Crystals that contain oxygen: density, formation energy and mean nearest-neighbour distance

For 10 crystals that contain oxygen, density, formation energy and mean nearest-neighbour distance were calculated with MACE-MPA-0, using MACE 0.3.16. The results are collected below. Mean atomic masses are taken from the formulas, not from the calculations.

```
crystal     structure  density (g/cm³)  formation energy (eV/atom)  mean atomic mass (u)  mean nearest-neighbour distance (Å)
Ba4SO3          Pm-3m              5.2                      −2.310                  78.7                               2.9345
Sr2OsS2O2        Imm2              5.7                      −1.586                  65.9                               2.3173
BaNaRePbO6      F-43m              7.4                      −1.973                  65.0                               2.1485
LaAlSnPbO6      F-43m              7.8                      −2.424                  58.8                               2.1050
La2TiZnO6       Fm-3m              6.5                      −3.017                  48.7                               2.1159
ZrHfTiNbO8        I-4              6.7                      −3.233                  44.9                               1.9542
TcO2         I4_1/amd              5.8                      −1.380                  43.0                               1.9799
ZrTiGe2O6        Amm2              4.6                      −2.344                  38.0                               1.9565
AlCuO2       P6_3/mmc              4.9                      −2.206                  30.6                               1.8884
MgO               R3m              2.8                      −2.756                  20.2                               1.9882
```

Crystals with larger mean nearest-neighbour distances mostly have higher mean atomic masses as well. The trend does not always hold. MgO has a larger mean nearest-neighbour distance than ZrHfTiNbO8 (1.9882 Å against 1.9542 Å), yet its mean atomic mass is lower: 20.2 u compared with 44.9 u. ZrHfTiNbO8 and MgO have nearly the same mean nearest-neighbour distance (1.9542 Å and 1.9882 Å) but clearly different mean atomic masses (44.9 u and 20.2 u). No crystal in the table exceeds the mean nearest-neighbour distance of Ba4SO3, 2.9345 Å, and none falls below that of AlCuO2, 1.8884 Å.